Calculations with PBEsol, carried out in VASP, give the volume per atom and density of states near the Fermi level of the 12 crystals of space group P6_3/mmc that contain copper listed below.

```
crystal	volume per atom (Å³)	DOS within 0.2 eV of the Fermi level (states/eV per atom)
KCuI3	33.2	0.648
SrCuSb	25.3	0.191
CaCuSb	22.6	0.164
SrCuP	20.1	0.119
CaCuP	17.9	0.161
TiCuBi	17.8	0.956
TiCuSb	16.3	1.123
CuAu2	15.3	0.291
TlCuO2	15.3	0.692
MgCuP	15.3	0.110
AlCu3	12.0	0.303
CuSiB	11.6	0.163
```

- No clear relation between density of states near the Fermi level and volume per atom appears in this table.
- Along the series MgCuP 15.3 Å³, CaCuP 17.9 Å³, SrCuP 20.1 Å³, in which one element moves down its group, the volume per atom rises at each step.
- CaCuSb and CuSiB have nearly the same density of states near the Fermi level, 0.164 states/eV per atom and 0.163 states/eV per atom, but clearly different volume per atom, 22.6 Å³ and 11.6 Å³.
- KCuI3 has the largest volume per atom in the table, 33.2 Å³, and CuSiB the smallest volume per atom, 11.6 Å³.